# Calculated formation energy and mean nearest-neighbour distance of crystals of space group C2/m

For this part of the work we calculated the formation energy and mean nearest-neighbour distance of 20 crystals of space group C2/m, using PET-OMat-S+D3(BJ) as implemented in UPET, and the results are collected in the table below. The mean atomic mass in the table is not a result of the calculations but follows directly from the formula.

```json
[
  {"crystal": "CuAsCl4", "mean atomic mass (u)": 47, "formation energy (eV/atom)": -0.7206, "mean nearest-neighbour distance (Å)": 2.484},
  {"crystal": "Sc9AlIn2N12", "mean atomic mass (u)": 35, "formation energy (eV/atom)": -1.6589, "mean nearest-neighbour distance (Å)": 2.201},
  {"crystal": "BiSb3Te6", "mean atomic mass (u)": 134, "formation energy (eV/atom)": -0.1515, "mean nearest-neighbour distance (Å)": 3.022},
  {"crystal": "InBiSe3", "mean atomic mass (u)": 112, "formation energy (eV/atom)": -0.4492, "mean nearest-neighbour distance (Å)": 2.774},
  {"crystal": "CuBiCl4", "mean atomic mass (u)": 69, "formation energy (eV/atom)": -0.9390, "mean nearest-neighbour distance (Å)": 2.620},
  {"crystal": "SbSeS", "mean atomic mass (u)": 78, "formation energy (eV/atom)": -0.2738, "mean nearest-neighbour distance (Å)": 2.463},
  {"crystal": "Y2Sc2InN5", "mean atomic mass (u)": 45, "formation energy (eV/atom)": -1.5664, "mean nearest-neighbour distance (Å)": 2.290},
  {"crystal": "ZrHfSe4", "mean atomic mass (u)": 98, "formation energy (eV/atom)": -1.3440, "mean nearest-neighbour distance (Å)": 2.671},
  {"crystal": "AlGaS3", "mean atomic mass (u)": 39, "formation energy (eV/atom)": -0.9657, "mean nearest-neighbour distance (Å)": 2.295},
  {"crystal": "HfSnSeS3", "mean atomic mass (u)": 79, "formation energy (eV/atom)": -1.0132, "mean nearest-neighbour distance (Å)": 2.569},
  {"crystal": "Bi2Sb4Te3Se6", "mean atomic mass (u)": 117, "formation energy (eV/atom)": -0.2358, "mean nearest-neighbour distance (Å)": 2.884},
  {"crystal": "Zr4HfPtS12", "mean atomic mass (u)": 62, "formation energy (eV/atom)": -1.4272, "mean nearest-neighbour distance (Å)": 2.498},
  {"crystal": "Bi2TeSeS", "mean atomic mass (u)": 131, "formation energy (eV/atom)": -0.3830, "mean nearest-neighbour distance (Å)": 2.914},
  {"crystal": "ScInN2", "mean atomic mass (u)": 47, "formation energy (eV/atom)": -0.9775, "mean nearest-neighbour distance (Å)": 2.251},
  {"crystal": "Sc4InN5", "mean atomic mass (u)": 36, "formation energy (eV/atom)": -1.6659, "mean nearest-neighbour distance (Å)": 2.218},
  {"crystal": "Sb4Te3Se3", "mean atomic mass (u)": 111, "formation energy (eV/atom)": -0.1998, "mean nearest-neighbour distance (Å)": 2.893},
  {"crystal": "ScAuBr4", "mean atomic mass (u)": 94, "formation energy (eV/atom)": -1.2899, "mean nearest-neighbour distance (Å)": 2.679},
  {"crystal": "Sc3In2N5", "mean atomic mass (u)": 43, "formation energy (eV/atom)": -1.1982, "mean nearest-neighbour distance (Å)": 2.243},
  {"crystal": "InBiTe3", "mean atomic mass (u)": 141, "formation energy (eV/atom)": -0.2206, "mean nearest-neighbour distance (Å)": 3.008},
  {"crystal": "CuSbCl4", "mean atomic mass (u)": 55, "formation energy (eV/atom)": -0.8460, "mean nearest-neighbour distance (Å)": 2.582}
]
```

Among these crystals, BiSb3Te6 has the highest formation energy, at −0.1515 eV/atom, while Sc4InN5 has the lowest, at −1.6659 eV/atom. As the mean nearest-neighbour distance becomes larger, the formation energy generally becomes higher as well, though a few crystals may depart from this pattern. Against this trend, ScAuBr4 combines a larger mean nearest-neighbour distance than SbSeS (2.679 Å versus 2.463 Å) with a formation energy that is lower (−1.2899 eV/atom versus −0.2738 eV/atom). Another pair that departs from the tendency is ZrHfSe4 and CuAsCl4. Although the mean nearest-neighbour distance of ZrHfSe4 is larger, at 2.671 Å compared with 2.484 Å, its formation energy is lower, with −1.3440 eV/atom against −0.7206 eV/atom for CuAsCl4. The formation energy of CuAsCl4 and of Zr4HfPtS12 differs clearly (−0.7206 eV/atom and −1.4272 eV/atom) even though their mean nearest-neighbour distance is nearly identical (2.484 Å and 2.498 Å).